# Elemental crystals: basal-plane product of resistivity and mean free path and basal-plane Drude plasma energy

The table below gives the basal-plane product of resistivity and mean free path and basal-plane Drude plasma energy of 8 elemental crystals. All values were obtained from LDA (VWN) calculations carried out in FLEUR. Structural relaxation had been performed separately, using PBEsol, before the properties were calculated.

\begin{tabular}{lrr}
\hline
crystal & basal-plane product of resistivity and mean free path (×10⁻¹⁶ Ω m²) & basal-plane Drude plasma energy (eV) \\
\hline
Ti & 12.2 & 3.9 \\
Hf & 15.1 & 4.2 \\
Cd & 12.3 & 7.7 \\
Mg & 9.4 & 7.7 \\
Os & 6.3 & 8.2 \\
Zn & 10.4 & 8.5 \\
Ru & 5.1 & 8.6 \\
Ag & 8.0 & 9.1 \\
\hline
\end{tabular}

Of the crystals considered, Ag has the highest basal-plane Drude plasma energy, at 9.1 eV, whereas Ti, at 3.9 eV, has the lowest. Broadly speaking, the basal-plane product of resistivity and mean free path and the basal-plane Drude plasma energy move in opposite directions: where the former is larger, the latter is usually lower.

Hf and Ti depart from this pattern: with 15.1 ×10⁻¹⁶ Ω m² against 12.2 ×10⁻¹⁶ Ω m², Hf has the larger basal-plane product of resistivity and mean free path, yet its basal-plane Drude plasma energy of 4.2 eV is higher than the 3.9 eV found for Ti. With basal-plane products of resistivity and mean free path of 12.2 ×10⁻¹⁶ Ω m² and 12.3 ×10⁻¹⁶ Ω m², Ti and Cd are nearly matched, but the basal-plane Drude plasma energy of Ti is 3.9 eV and that of Cd is 7.7 eV.